## Formation energy and volume per atom for a set of crystals of three elements

Below are 13 crystals of three elements with their formation energy and volume per atom, as calculated using UPET with PET-OMAD-S.

\begin{tabular}{lrr}
\hline
crystal & formation energy (eV/atom) & volume per atom (Å³) \\
\hline
InRu2Pb3 (Fmmm) & 0.3568 & 22.80 \\
Ru2TeC (Pmn2\_1) & 0.3079 & 15.17 \\
In2Ag2Bi (Cm) & 0.0631 & 22.50 \\
Au3PS4 (I-42m) & 0.0307 & 20.41 \\
Na6ZnSn2 (C2/m) & -0.1663 & 27.76 \\
AlPtPb (Imma) & -0.3204 & 19.18 \\
Be3Cd5Te8 (Cm) & -0.3209 & 29.14 \\
Cd4Te3Se (R3m) & -0.4133 & 32.66 \\
LiMg2Pt (Heusler) & -0.5958 & 16.09 \\
Cd5Se2S3 (I-4m2) & -0.6024 & 26.05 \\
Mo6SbS8 (R-3) & -0.6959 & 17.67 \\
V5SiB2 (I4/mcm) & -0.7401 & 10.92 \\
Rb2SnBr6 (Fm-3m) & -1.3421 & 33.34 \\
\hline
\end{tabular}

Volume per atom ranges from 10.92 Å³ for V5SiB2 up to 33.34 Å³ for Rb2SnBr6. In this set, knowing the volume per atom of a crystal says little about its formation energy.